Calculated minimum direct gaps for a set of crystals that contain hafnium

This screening covered 18 crystals that contain hafnium. Their minimum direct gaps were computed with PBE0@PBE in GPAW and are collected in the table. The structures were not relaxed with the method used for these calculations. They come from an earlier relaxation with r2SCAN. Keep in mind that the mean atomic mass is taken from the formula and is not an output of the calculations.

```
crystal,structure,minimum direct gap (eV),mean atomic mass (u)
KLaHf2O6,Amm2,6.375,63.1
Hf2N2O,C2/c,4.056,80.2
HfSiGe2Sn4O16,Fmmm,3.979,45.1
Hf3GeO8,P312,6.963,61.3
HfPbO3,cubic perovskite,4.212,86.7
SrHfAl2O6,R32,6.359,41.6
BaSr2Hf4PbO12,I4/mmm,6.035,71.3
BaHf2PbO6,Amm2,5.967,79.8
Ca4HfN4,P-1,3.047,43.9
HfSiO4,Pmma,6.725,45.1
Hf2Si2SO7,Cm,5.973,46.4
Na2Hf3Cl8,R3m,1.742,66.5
ZrHf3O8,Cmmm,6.114,62.9
HfSnO4,Cc,6.355,60.2
BaSrHf2O6,P4/mmm,6.410,67.8
HfO2,rutile,6.586,70.2
Sr2HfSnO6,I4/m,6.685,56.8
Hf2SiSnO8,I-4m2,6.137,52.6
```

We see no consistent pattern linking minimum direct gap to mean atomic mass among these crystals. BaHf2PbO6 and Hf2Si2SO7 have nearly the same minimum direct gap (5.967 eV and 5.973 eV), but their mean atomic mass differs clearly: 79.8 u against 46.4 u.